The table lists change in volume per atom and distance to the site's neighbours for 6 zirconium-doped crystals that contain antimony. All values were calculated with PBEsol in the unnamed plane-wave code.

| crystal | crystal structure | defect | change in volume (%) | mean distance to neighbours (Å) |
|---|---|---|---|---|
| GaSb | zinc blende | Zr-doped, cell of 32 atoms | 1.681 | 2.792 |
| HfTi2Pt4Sb4 | I-42m | Zr-doped, cell of 44 atoms | 0.676 | 2.696 |
| InSb | zinc blende | Zr-doped, cell of 32 atoms | 0.458 | 2.811 |
| ScPtSb | half-Heusler | Zr-doped, cell of 48 atoms | 0.194 | 2.710 |
| Lu4Sb3P | Pm-3m | Zr-doped, cell of 32 atoms | -0.904 | 2.897 |
| LaYCu2Sb4 | P4mm | Zr-doped, cell of 32 atoms | -2.304 | 3.202 |

A larger distance to the site's neighbours mostly goes with a smaller change in volume per atom. This is a tendency, not a strict rule. One exception is Zr-doped GaSb. Its distance to the site's neighbours of 2.792 Å exceeds the 2.696 Å of Zr-doped HfTi2Pt4Sb4. Its change in volume per atom, 1.681 %, is nevertheless larger than the 0.676 % of Zr-doped HfTi2Pt4Sb4. At 1.681 %, Zr-doped GaSb has the largest change in volume per atom in the table. At the other end stands Zr-doped LaYCu2Sb4, with -2.304 %.